Crystals of four elements: density, Fermi velocity and mean nearest-neighbour distance from calculation

This table reports the density, Fermi velocity and mean nearest-neighbour distance of 8 crystals of four elements, calculated with PW91 using GPAW. Mean atomic masses were obtained from the formulas and are not outputs of the calculations.

| crystal | structure | mean atomic mass (u) | density (g/cm³) | mean Fermi velocity (×10⁵ m/s) | mean nearest-neighbour distance (Å) |
|---|---|---|---|---|---|
| NiPdPtRu | Pmmm | 115.32 | 13.70 | 2.86 | 2.70 |
| FeNiPdPt | Pmmm | 104.01 | 12.61 | 3.12 | 2.66 |
| HfTaCN | P3m1 | 96.36 | 13.88 | 4.83 | 2.24 |
| HfNbCN | P3m1 | 74.35 | 10.71 | 4.65 | 2.24 |
| ZrHfCN | P3m1 | 73.93 | 9.91 | 5.09 | 2.31 |
| TaSiGeC | R3m | 73.42 | 7.16 | 5.40 | 2.07 |
| NbSiGeC | R3m | 51.41 | 4.99 | 4.46 | 2.07 |
| ZrSiGeC | R3m | 50.99 | 4.50 | 5.00 | 2.10 |

With 13.88 g/cm³, HfTaCN shows the highest density in the table, while the lowest density, 4.50 g/cm³, belongs to ZrSiGeC. Moving to entries with a higher mean atomic mass, one usually finds that the density is higher as well. An exception is NiPdPtRu: its mean atomic mass (115.32 u) is higher than that of HfTaCN (96.36 u), yet its density, 13.70 g/cm³, is lower than that of HfTaCN (13.88 g/cm³).